## Table of volumes per atom for crystals that contain titanium

PBE calculations in VASP 6.6.1 gave the volumes per atom listed here for 18 crystals that contain titanium. Unlike the other columns, the mean atomic mass is taken from the formula.

```
crystal             mean atomic mass (u)  volume per atom (Å³)
TiC3 (P6/mmm)                       21.0                 12.47
TiC3 (P6_3/mmc)                     21.0                  9.92
Ti2B3 (Pmm2)                        25.6                  9.99
Ti3H2 (P-4m2)                       29.1                 11.12
Ca3TiN3 (P2_1/m)                    30.0                 16.77
Na3Ti2O (P6/mmm)                    30.1                 36.98
TiAl3 (Fm-3m)                       32.2                 16.35
Ti4C3 (Pm-3m)                       32.5                 11.44
TiSi2 (P4mm)                        34.7                 17.79
Ti2Al5Ni3 (P4/mmm)                  40.7                 13.76
SrTiC (P-6m2)                       49.2                 19.76
Ti4Mo (I4/m)                        57.5                 16.90
Ti2TeS (P6_3/mmc)                   63.8                 18.36
Ti3W (I4/mmm)                       81.9                 16.64
TiIn4 (P6/mmm)                     101.4                 26.24
Ti3Ta5 (P4/mmm)                    131.0                 17.90
Ho4Ti (P-62m)                      141.5                 35.87
TiTa3 (Cu3Au type)                 147.7                 18.36
```

Na3Ti2O tops the table in volume per atom with 36.98 Å³, while TiC3 (P6_3/mmc) is at the bottom with 9.92 Å³. Crystals with a higher mean atomic mass mostly have a larger volume per atom as well.

Ti3W and Na3Ti2O are an exception. With 81.9 u against 30.1 u, Ti3W has the higher mean atomic mass, yet its volume per atom of 16.64 Å³ is smaller than the 36.98 Å³ of Na3Ti2O. With 30.0 u and 30.1 u, Ca3TiN3 and Na3Ti2O are close in mean atomic mass, while their volume per atom is clearly apart (16.77 Å³ and 36.98 Å³).